The table lists the minimum direct gap, volume per atom and formation energy of 11 crystals of three elements, calculated with r2SCAN in the unnamed plane-wave code. Unlike the other columns, the mean atomic mass needs no calculation beyond the formula.

```
crystal	structure	mean atomic mass (u)	minimum direct gap (eV)	volume per atom (Å³)	formation energy (eV/atom)
NbGaBr6	R-3	80.26	0.932	31.651	-1.02
BaMg2As2	P-3m1	67.16	2.025	27.026	-1.16
Ag6TeO6	R-3	66.99	0.975	14.293	-0.48
BaSrO2	P4/mmm	64.24	2.638	19.379	-2.82
NbCu3S4	I-42m	51.47	0.633	18.681	-0.68
Ag2SeO4	Fddd	51.24	1.105	14.738	-0.54
LaAlO3	P3m1	42.78	3.307	13.539	-2.97
Zr2TiO6	Immm	36.26	2.195	10.402	-3.44
Sc4Ga3N7	C2/m	34.79	1.375	10.583	-1.30
YAl2N3	Immm	30.82	2.491	10.620	-1.33
AlFeO3	R32	26.16	1.948	9.278	-2.45
```

Formation energy and minimum direct gap tend to move in opposite directions in this table. Compare Ag6TeO6 with NbCu3S4: formation energy -0.48 eV/atom against -0.68 eV/atom, minimum direct gap 0.975 eV against 0.633 eV. The formation energy of Ag6TeO6 is higher, yet its minimum direct gap is larger. The 3 crystals that contain aluminium have a mean minimum direct gap of 2.582 eV, the others one of 1.485 eV.